Ionisation energy and minimum direct gap for a set of films with (001) faces

Below are calculated ionisation energy and minimum direct gap for 9 films with (001) faces. The calculations used r2SCAN and ran in the unnamed plane-wave code. The atom positions and cell shapes come from an earlier relaxation with PBEsol.

| crystal | crystal structure | film | ionisation energy (eV) | minimum direct gap (eV) |
|---|---|---|---|---|
| ZrS2(001) | P2_1/c | 15.6 Å | 5.64 | 1.4 |
| WPbS4(001) | I4_1/a | 3.9 Å | 6.16 | 1.3 |
| SiGe(001) | C2/c | 11.1 Å, H-capped | 4.96 | 1.4 |
| Hf2SO3(001) | – | 10 Å, S at the surface | 7.29 | 3.2 |
| HfTiO4(001) | P2/c | 7.6 Å | 6.31 | 2.8 |
| TaInSe2S2(001) | P2_1/c | 6.3 Å | 5.92 | 1.2 |
| Hf2SeO3(001) | – | 10 Å, Se at the surface | 6.92 | 2.8 |
| HfSe2(001) | P2_1/c | 6.5 Å | 6.31 | 1.5 |
| BeInN(001) | Cmce | 5.0 Å | 4.28 | 1.2 |

Group the crystals by whether they contain oxygen. The 3 that do have a mean minimum direct gap of 2.9 eV. The others have 1.3 eV. The minimum direct gap and the ionisation energy tend to rise together. Where the minimum direct gap is larger, the ionisation energy is usually higher too. Not every crystal fits. SiGe(001) has a larger minimum direct gap than TaInSe2S2(001), 1.4 eV against 1.2 eV. Yet its ionisation energy is lower, 4.96 eV against 5.92 eV.